# Mean nearest-neighbour distances computed for crystals of space group R3m

This table contains calculated values of the mean nearest-neighbour distances for 11 crystals of space group R3m. The calculations were made with GFN1-xTB in tblite 0.8.0. Mean atomic masses are taken from the chemical formula and are not results of the calculations.

```
crystal	mean atomic mass (u)	mean nearest-neighbour distance (Å)
Si2GeN4	26.40	1.883
TiSi4C5	22.03	1.923
Si6PbC	48.47	2.220
Ga3BAs4	64.96	2.330
Al8As5P3	42.71	2.396
Al4GaSbAs4	59.91	2.440
SiGe3	61.49	2.482
Ga5SbAs4	77.01	2.509
Ge5Sn4Pb	104.52	2.596
In7As6P	91.73	2.620
SiGe2Sn5	95.86	2.642
```

A mean nearest-neighbour distance of 2.642 Å is calculated for SiGe2Sn5, the largest value in the table. The smallest, 1.883 Å, belongs to Si2GeN4. Crystals with a higher mean atomic mass tend to have a larger mean nearest-neighbour distance as well. Ga3BAs4 does not follow this tendency. Compared with Al4GaSbAs4, it has the higher mean atomic mass (64.96 u against 59.91 u), but the smaller mean nearest-neighbour distance (2.330 Å against 2.440 Å).